Crystals of three elements: refractive index and band gap

For 7 crystals of three elements, the table gives the refractive index and band gap as calculated with r2SCAN in the unnamed plane-wave code. The structures were relaxed beforehand with PBEsol, a different method. Unlike the other columns, the mean atomic mass is taken from the formula.

| crystal | long-wavelength refractive index | band gap (eV) | mean atomic mass (u) |
|---|---|---|---|
| PbTiO3 (I4/mcm) | 2.8 | 1.83 | 61 |
| MgZnTe2 (P-4m2) | 2.5 | 2.16 | 86 |
| Zr3Si3N8 (Pm) | 2.4 | 2.33 | 34 |
| MgZnO2 (P-4m2) | 1.9 | 2.51 | 30 |
| LiAgCl2 (Pmmn) | 1.9 | 2.79 | 46 |
| Zr3TiO8 (I-42m) | 2.3 | 3.85 | 37 |
| CsAs4F13 (I-4) | 1.5 | 5.85 | 38 |

A higher refractive index tends to go with a smaller band gap. Not all crystals follow this. Zr3TiO8 has a higher refractive index than MgZnO2 (2.3 against 1.9) but a larger band gap (3.85 eV against 2.51 eV).